Below are 13 point defects in crystals that contain titanium with their change in volume per atom and distance to the site's neighbours. The values were calculated with MACE-MPA-0, using MACE 0.3.16.

| crystal | crystal structure | defect | change in volume (%) | mean distance to neighbours (Å) |
|---|---|---|---|---|
| ZrTi2O | Cmmm | 25% W | -2.050 | 3.0764 |
| Ti4Al2BC | P-3m1 | O-doped, cell of 32 atoms | -0.819 | 2.1373 |
| Ti2Sn | P6_3/mmc | 6.25% Sb | -0.098 | 2.9217 |
| TiAl4Mo | Amm2 | 16.7% W, −1% biaxial strain in the (010) plane | 0.007 | 2.7977 |
| MgTiB2O6 | R-3 | 25% Cu | 0.221 | 2.1693 |
| Hf2Ti3N5 | I4/mmm | 10% O | 0.415 | 2.1847 |
| TiTaSi2 | Immm | Hf-doped, cell of 32 atoms | 1.227 | 2.8740 |
| TiWCN | P3m1 | 25% Ta | 1.508 | 2.2089 |
| Ti5Se4 | I4/m | Zr-doped, cell of 27 atoms | 1.733 | 2.7668 |
| Ti2Si3Ge | P2 | Bi-doped, cell of 36 atoms | 1.948 | 2.8107 |
| TiSi | Pnma | 12.5% Hf | 2.468 | 2.6850 |
| TiCdAg2O4 | P-3m1 | Zr-doped, cell of 32 atoms | 2.787 | 2.1483 |
| SrTiO3 | I4/mcm | Br-doped, cell of 40 atoms | 4.302 | 2.4298 |

Of the crystals in the table, Br-doped SrTiO3 has the largest change in volume per atom, 4.302 %, and ZrTi2O with 25% W the smallest change in volume per atom, -2.050 %. For this set, the distance to the site's neighbours and the change in volume per atom appear unrelated. O-doped Ti4Al2BC and Zr-doped TiCdAg2O4 show that a similar distance to the site's neighbours need not mean a similar change in volume per atom: 2.1373 Å and 2.1483 Å, but -0.819 % and 2.787 %.